Calculations with MACE-MPA-0 in MACE 0.3.16 gave the density and minimum optical phonon frequency of the 14 crystals of space group P4/mmm listed here.

```
crystal	density (g/cm³)	min. optical phonon at Γ (cm⁻¹)
Zn3SnO4	6.432	-271.04
LiZr2BiO6	5.708	-245.55
Hf3NbO8	9.672	-185.53
La2NiSiO6	6.734	-170.50
Hf3SnPb2O9	9.370	-138.34
La6InCdC2	6.486	-117.82
CsHf2InO6	8.013	-106.27
AlPb2SbO6	8.617	-26.17
GaAu5P	14.109	23.69
PrMn2Ge2C	7.532	47.85
CoRuSn4	8.573	63.50
PdPt	16.215	126.76
MnNi6Pd	9.051	129.24
LiMg6InO8	4.058	139.40
```

The highest density was calculated for PdPt, at 16.215 g/cm³, and the lowest density for LiMg6InO8, at 4.058 g/cm³. Between the density and the minimum optical phonon frequency, the table revealed no consistent tendency. Divided into the 3 crystals that contain indium and the remaining ones, the table gave mean values of density of 6.186 g/cm³ and 9.274 g/cm³.

Where the table gave a negative phonon frequency, that frequency was imaginary, and the structure was therefore not stable in this form. Some of these crystals exist only on paper, and calculations of this kind did not show whether all of them can be made.